## Calculated lattice parameter a and elastic constant C33 of crystals of space group P-62m that contain sulfur

Below you will find 8 crystals of space group P-62m that contain sulfur, each with its lattice parameter a and elastic constant C33. These numbers were calculated, not measured: the method is MACE-MPA-0, and the program is MACE.

```
crystal      a (Å)  C33 (GPa)
LiY3Se2S3   9.1436      54.57
Sc3CuTe2S3  9.0759      41.27
Sc3CuSe2S3  8.6215      46.57
Hf3Bi2S3    7.3911      61.18
Hf3Sb2S3    7.3099     101.11
Zr6FeS2     7.2562     239.50
Hf3As2S3    7.1018     129.81
Hf3P2S3     7.0234     181.60
```

The highest elastic constant C33 belongs to Zr6FeS2 (239.50 GPa), and the lowest to Sc3CuTe2S3 (41.27 GPa). The elastic constant C33 and the lattice parameter a tend to move in opposite directions: where the elastic constant C33 is higher, the lattice parameter a is mostly smaller. LiY3Se2S3 and Sc3CuTe2S3 go against this. With 54.57 GPa, LiY3Se2S3 has the higher elastic constant C33 (for Sc3CuTe2S3 it is 41.27 GPa), but the lattice parameter a of LiY3Se2S3, 9.1436 Å, is larger than that of Sc3CuTe2S3, 9.0759 Å. For Hf3P2S3 181.60 GPa, Hf3As2S3 129.81 GPa, Hf3Sb2S3 101.11 GPa, Hf3Bi2S3 61.18 GPa, where one element moves down its group and the rest stays the same, the elastic constant C33 drops from each crystal to the next.